**Values of elastic constant C33 and elastic constant C12 for crystals of two elements**

Below are 11 crystals of two elements. Their elastic constant C33 and elastic constant C12 come from calculations with CHGNet 0.3.0, run in the chgnet package. The mean atomic mass follows from the formula alone. No calculation of the crystal is needed for it.

```
crystal            C33 (GPa)  C12 (GPa)  mean atomic mass (u)
FeNi (P4/mmm)            145         44                 57.27
RhRu2 (CdI2 type)        437        238                101.68
Ga2O3 (R-3)              176        137                 37.49
NbN (I4_1md)             458        401                 53.46
InP (wurtzite)            57         36                 72.90
Gd2O3 (R-3c)             133        115                 72.50
SnO2 (P4_2/mnm)          296        132                 50.24
NbPb2 (P6_222)           117         60                169.10
Na3Sb (P6_3/mmc)          22         22                 47.68
CO2 (P4_12_12)           160         63                 14.67
Lu2C (R-3m)               32         40                120.65
```

The elastic constant C33 is highest for NbN (458 GPa) and lowest for Na3Sb (22 GPa). The elastic constant C12 and the elastic constant C33 tend to move together. A crystal with a higher elastic constant C12 usually has a higher elastic constant C33 as well. Not every pair fits. Compare Ga2O3 (elastic constant C12 137 GPa, elastic constant C33 176 GPa) with SnO2 (elastic constant C12 132 GPa, elastic constant C33 296 GPa). The elastic constant C12 is higher for Ga2O3, and yet the elastic constant C33 is lower.